Maximum atomic spin moments across crystals that contain nickel

Below are maximum atomic spin moments of 14 crystals that contain nickel. None of the values is measured. They were computed in FLEUR MaX-R8.1 with PBE. Before these calculations, each structure was relaxed with PBEsol. Unlike the other columns, the mean atomic mass is taken from the formula.

\begin{tabular}{lrr}
\hline
crystal & mean atomic mass (u) & max. spin moment of an atom (μB) \\
\hline
In3Ni4Au (P-6m2) & 97.03 & 0.6 \\
NiCuRh (P3m1) & 75.05 & 0.7 \\
FeNiB (Ima2) & 41.78 & 1.9 \\
FeCoNi (Amm2) & 57.82 & 2.4 \\
Co2Ni2SiGe (P-6m2) & 55.99 & 0.3 \\
NiCu2Pt (Cm) & 95.22 & 0.0 \\
NiAgIr2 (P3m1) & 137.75 & 0.7 \\
MnFeNi5Pt (P4/mmm) & 74.92 & 3.2 \\
NiCu (P4/nmm) & 61.12 & 0.4 \\
La2NiSiO6 (P4/mmm) & 46.06 & 0.4 \\
MnFeNi2Pt4 (I4/mmm) & 126.06 & 3.4 \\
HfCoNiSi2 (I-4m2) & 70.46 & 0.4 \\
MnCoNi6 (P4/mmm) & 58.25 & 3.2 \\
Fe8Ni3Pt (P-3m1) & 68.16 & 2.7 \\
\hline
\end{tabular}

Knowing the mean atomic mass of a crystal here says little about its maximum atomic spin moment. Split the table by whether the crystals contain manganese. The 3 that do average 3.3 μB in maximum atomic spin moment. The rest average 1.0 μB. By mean atomic mass, NiCuRh and MnFeNi5Pt are almost equal, at 75.05 u and 74.92 u. By maximum atomic spin moment, they are not, at 0.7 μB and 3.2 μB. The maximum atomic spin moment spans from 0.0 μB for NiCu2Pt to 3.4 μB for MnFeNi2Pt4.